## Calculated mean nearest-neighbour distance, minimum direct gap and formation energy for crystals of four elements

The following table gives mean nearest-neighbour distance, minimum direct gap and formation energy for 14 crystals of four elements, as calculated by VASP at the r2SCAN level.

| crystal | structure | mean nearest-neighbour distance (Å) | minimum direct gap (eV) | formation energy (eV/atom) |
|---|---|---|---|---|
| CsAlSiO4 | P6_3 | 1.8565 | 5.42 | −3.062 |
| ZrHf2SiO8 | I-4m2 | 1.8392 | 4.78 | −3.484 |
| K2GePbO4 | C2 | 2.0744 | 3.43 | −1.727 |
| ZrHfPb2O6 | P4/mmm | 2.2305 | 2.88 | −2.786 |
| NaLaTi2O6 | P4/mmm | 2.0841 | 2.64 | −3.378 |
| HfGeSn2O8 | Cmm2 | 1.9697 | 2.57 | −2.344 |
| KYTi2O6 | P4/mmm | 2.0812 | 2.53 | −3.323 |
| Mg2GePbO4 | Cm | 2.0413 | 2.02 | −1.822 |
| Al3Ga2In2P7 | I-4m2 | 2.3973 | 1.90 | −0.559 |
| Sr2MgPb2O7 | P-42_1m | 2.0848 | 1.79 | −1.971 |
| Al2InAsP2 | Imm2 | 2.4138 | 1.53 | −0.590 |
| Mg4HfTiSe8 | P222_1 | 2.5682 | 0.99 | −1.401 |
| ZnCd2HgSe4 | Pm | 2.5626 | 0.64 | −0.627 |
| InAgSeS | I2_12_12_1 | 2.5318 | 0.62 | −0.554 |

Of all entries, InAgSeS has the highest formation energy, at −0.554 eV/atom, and ZrHf2SiO8 the lowest, at −3.484 eV/atom. A larger minimum direct gap mostly goes with a lower formation energy. The tendency does not hold for K2GePbO4 compared with KYTi2O6. Although K2GePbO4 has the larger minimum direct gap (3.43 eV, against 2.53 eV for KYTi2O6), its formation energy of −1.727 eV/atom is higher than the −3.323 eV/atom of KYTi2O6. For the 9 entries that contain oxygen, the mean formation energy is −2.655 eV/atom. It is −0.746 eV/atom for all other entries.